The minimum direct gaps of crystals that contain silicon

This table gives the minimum direct gaps for 11 crystals that contain silicon. The values come from calculations with LDA, done in PySCF 2.15.1. Before these calculations, the structures were relaxed with PBEsol. The column with the mean atomic mass is not a computed result. It is derived from the formula.

```
crystal,structure,minimum direct gap (eV),mean atomic mass (u)
SiO2,fluorite,1.87,20
SiC,zinc blende,4.57,20
TiSiC2,R3m,1.32,25
ZrSiO4,Cmmm,1.19,31
Si5Ge,P3m1,1.36,36
SiGe,zinc blende,1.67,50
Si3Ge5,P3m1,0.32,56
SiGe2,P-3m1,0.68,58
Si2Ge3Sn,Imm2,0.53,65
Li2HgSiTe3S,Cm,0.71,82
Ag2HgSiTe3S,Cm,0.33,107
```

Crystals with a higher mean atomic mass mostly have a smaller minimum direct gap. There are exceptions. Li2HgSiTe3S and Si3Ge5 go against this tendency. The mean atomic mass of Li2HgSiTe3S is higher, 82 u against 56 u. Yet its minimum direct gap is larger, 0.71 eV against 0.32 eV. Of all crystals in the table, SiC has the largest minimum direct gap, at 4.57 eV. The smallest minimum direct gap belongs to Si3Ge5, at 0.32 eV.